**Table of band gaps for crystals that contain oxygen**

For 6 crystals that contain oxygen, the band gaps were calculated with MS2 using GPAW 26.7.0. The values are given below. The structures used were not relaxed with the present method but had been relaxed earlier with PBE. Unlike the other columns, the mean atomic mass is taken from the formula rather than from the calculations.

| crystal | band gap (eV) | mean atomic mass (u) |
|---|---|---|
| MgZnSiGeO6 (R3) | 3.596 | 28.6 |
| TiO2 (P4_2/mnm) | 2.236 | 26.6 |
| ZrSiO4 (Cmmm) | 1.755 | 30.6 |
| LiGaO2 (P4/mmm) | 0.982 | 27.2 |
| W2MoO9 (P-3m1) | 0.443 | 50.6 |
| GaInCu2O4 (P-3m1) | 0.235 | 47.0 |

A larger band gap mostly goes together with a lower mean atomic mass in this table. An exception is found for MgZnSiGeO6 and TiO2: MgZnSiGeO6 has the larger band gap of the two (3.596 eV against 2.236 eV), yet its mean atomic mass is higher (28.6 u against 26.6 u). The smallest band gap is obtained for GaInCu2O4 (0.235 eV) and the largest band gap for MgZnSiGeO6 (3.596 eV).